## Calculated Poisson's ratio, bulk modulus and longitudinal speed of sound for crystals that contain indium

The table lists Poisson's ratio, bulk modulus and longitudinal speed of sound for 11 crystals that contain indium, calculated at the PET-OMat-S+D3(BJ) level with UPET.

\begin{tabular}{lrrrr}
\hline
crystal & structure & Poisson's ratio & bulk modulus (GPa) & longitudinal speed of sound (km/s) \\
\hline
Sc6GaIn2N9 & P-31m & 0.250 & 197.9 & 8.0 \\
Al2Ga2InN5 & Cm & 0.261 & 172.6 & 7.5 \\
GaIn2N3 & Immm & 0.256 & 179.2 & 6.3 \\
Al2Ga5InP8 & Cm & 0.265 & 80.5 & 6.1 \\
AlInAsN3 & P2\_1 & 0.306 & 126.9 & 6.1 \\
AlGaInP3 & Cm & 0.276 & 77.0 & 5.8 \\
Ga5InP6 & Cm & 0.260 & 77.9 & 5.7 \\
AlGaIn2P4 & P-4m2 & 0.288 & 74.3 & 5.5 \\
Al2InSbP2 & Imm2 & 0.302 & 66.8 & 5.2 \\
Al3In3Bi3AsP2 & Cm & 0.288 & 49.7 & 3.8 \\
In2IBr & Amm2 & 0.293 & 18.1 & 2.4 \\
\hline
\end{tabular}

The bulk modulus ranges from 18.1 GPa for In2IBr to 197.9 GPa for Sc6GaIn2N9. A higher longitudinal speed of sound generally goes with a higher bulk modulus across these crystals. The tendency does not hold for Al2Ga2InN5 and GaIn2N3. With a higher longitudinal speed of sound (7.5 km/s against 6.3 km/s), Al2Ga2InN5 still has a lower bulk modulus (172.6 GPa against 179.2 GPa). The mean bulk modulus is 169.2 GPa for the 4 crystals that contain nitrogen and 63.5 GPa for all others.